PBEsol calculations in Quantum ESPRESSO 7.5 gave the volume per atom, elastic constant C33, elastic constant C13 and Debye temperature listed here for 13 crystals that contain tellurium.

```json
[
  {"crystal": "ZrTe (WC type)", "volume per atom (Å³)": 23.410, "C33 (GPa)": 207.8, "C13 (GPa)": 90.8, "elastic Debye temperature (K)": 326.9},
  {"crystal": "Zn3Te2S (P3m1)", "volume per atom (Å³)": 24.937, "C33 (GPa)": 107.8, "C13 (GPa)": 34.5, "elastic Debye temperature (K)": 249.3},
  {"crystal": "Mg3TeSeS (P3m1)", "volume per atom (Å³)": 27.059, "C33 (GPa)": 76.4, "C13 (GPa)": 30.7, "elastic Debye temperature (K)": 237.3},
  {"crystal": "B2Te5 (I4/m)", "volume per atom (Å³)": 25.419, "C33 (GPa)": 114.2, "C13 (GPa)": 10.9, "elastic Debye temperature (K)": 225.1},
  {"crystal": "Sr3Te2Se (P-6m2)", "volume per atom (Å³)": 34.127, "C33 (GPa)": 79.0, "C13 (GPa)": 22.2, "elastic Debye temperature (K)": 214.8},
  {"crystal": "ZnCd2TeS2 (P3m1)", "volume per atom (Å³)": 25.788, "C33 (GPa)": 101.0, "C13 (GPa)": 39.1, "elastic Debye temperature (K)": 208.2},
  {"crystal": "MgCd2TeS2 (P3m1)", "volume per atom (Å³)": 27.122, "C33 (GPa)": 81.0, "C13 (GPa)": 34.7, "elastic Debye temperature (K)": 203.2},
  {"crystal": "Cd4TeS3 (P3m1)", "volume per atom (Å³)": 27.003, "C33 (GPa)": 87.3, "C13 (GPa)": 38.7, "elastic Debye temperature (K)": 192.6},
  {"crystal": "Cd2TeS (P-4m2)", "volume per atom (Å³)": 29.314, "C33 (GPa)": 60.2, "C13 (GPa)": 43.6, "elastic Debye temperature (K)": 179.8},
  {"crystal": "HgZnTe2 (R3m)", "volume per atom (Å³)": 31.305, "C33 (GPa)": 80.9, "C13 (GPa)": 30.5, "elastic Debye temperature (K)": 167.9},
  {"crystal": "Cd2TeSe (P3m1)", "volume per atom (Å³)": 31.233, "C33 (GPa)": 75.5, "C13 (GPa)": 32.4, "elastic Debye temperature (K)": 165.5},
  {"crystal": "Cd2HgTe2Se (I-4m2)", "volume per atom (Å³)": 32.395, "C33 (GPa)": 54.3, "C13 (GPa)": 39.2, "elastic Debye temperature (K)": 154.8},
  {"crystal": "HgCdTe2 (P3m1)", "volume per atom (Å³)": 34.601, "C33 (GPa)": 70.7, "C13 (GPa)": 28.1, "elastic Debye temperature (K)": 143.2}
]
```

At 34.601 Å³, the volume per atom of HgCdTe2 is the largest in the table. At 23.410 Å³, that of ZrTe is the smallest. Where the elastic constant C33 is higher, the volume per atom is usually smaller. Sr3Te2Se goes against this: its elastic constant C33 is higher than that of Cd2TeS (79.0 GPa against 60.2 GPa), yet its volume per atom is larger (34.127 Å³ against 29.314 Å³). Of the crystals, 3 contain mercury. Their mean volume per atom is 32.767 Å³, against 27.541 Å³ for the others.